## Table of minimum direct gaps for crystals that contain gallium

11 crystals that contain gallium with their minimum direct gaps, calculated with HSEsol in the unnamed plane-wave code. Before these calculations, all structures were relaxed with PBE. The mean atomic mass is not a calculated result. It follows from the formula.

| crystal | mean atomic mass (u) | minimum direct gap (eV) |
|---|---|---|
| Sc2AlGaO6 (R3) | 28 | 6.1 |
| Lu2AlGaO6 (R3) | 54 | 5.8 |
| AlGa4N5 (I-4m2) | 38 | 3.1 |
| GaIn3O6 (R3) | 51 | 2.7 |
| YAlGa2N4 (Cm) | 39 | 2.6 |
| Y2AlGaN4 (P3m1) | 41 | 2.5 |
| AlGa4P5 (I-4m2) | 46 | 2.2 |
| Ga4AsP3 (Amm2) | 56 | 1.9 |
| Ga3In2N5 (R-3m) | 51 | 1.8 |
| AlGa4As5 (I-4m2) | 68 | 1.2 |
| AlGa2In3As3P3 (P31m) | 69 | 0.6 |

Sc2AlGaO6 has the largest minimum direct gap (6.1 eV), and AlGa2In3As3P3 has the smallest minimum direct gap (0.6 eV). Crystals with a higher mean atomic mass mostly have a smaller minimum direct gap. An exception is Lu2AlGaO6: its mean atomic mass is higher than that of Y2AlGaN4 (54 u against 41 u), yet its minimum direct gap is larger (5.8 eV against 2.5 eV). The 3 crystals that contain oxygen have a mean minimum direct gap of 4.9 eV, the others 2.0 eV. These calculations do not show whether all of these crystals can be made. Some exist only on paper.